Crystals that contain titanium compared by Poisson's ratio, shear modulus and bulk modulus

The table below lists the calculated Poisson's ratio, shear modulus and bulk modulus of 6 crystals that contain titanium. All values were obtained with PBEsol+U in the unnamed plane-wave code.

| crystal | Poisson's ratio | shear modulus (GPa) | bulk modulus (GPa) |
|---|---|---|---|
| ZrHfTiGeO8 (P2) | 0.37 | 52.1 | 185.1 |
| BaSrHfTiO6 (Pmmm) | 0.25 | 104.1 | 175.1 |
| BaSrZrTiO6 (F-43m) | 0.25 | 101.8 | 172.6 |
| Ba2ZrTiO6 (P4/mmm) | 0.24 | 105.3 | 168.4 |
| HfTiPb2O6 (P4mm) | 0.33 | 46.7 | 125.1 |
| TiSiO4 (F-43m) | 0.40 | 25.6 | 115.6 |

When the crystals are compared pairwise, the one with the higher Poisson's ratio mostly has the lower shear modulus. An exception is found in ZrHfTiGeO8 and HfTiPb2O6. The Poisson's ratio is 0.37 for ZrHfTiGeO8 and 0.33 for HfTiPb2O6, so ZrHfTiGeO8 has the higher Poisson's ratio, while its shear modulus, 52.1 GPa, is higher than that of HfTiPb2O6, 46.7 GPa. At the upper end of the Poisson's ratio column stands TiSiO4 with 0.40. At the lower end stands Ba2ZrTiO6 with 0.24. Whether each of these crystals can be made is not answered by calculations of this type, and some exist only on paper.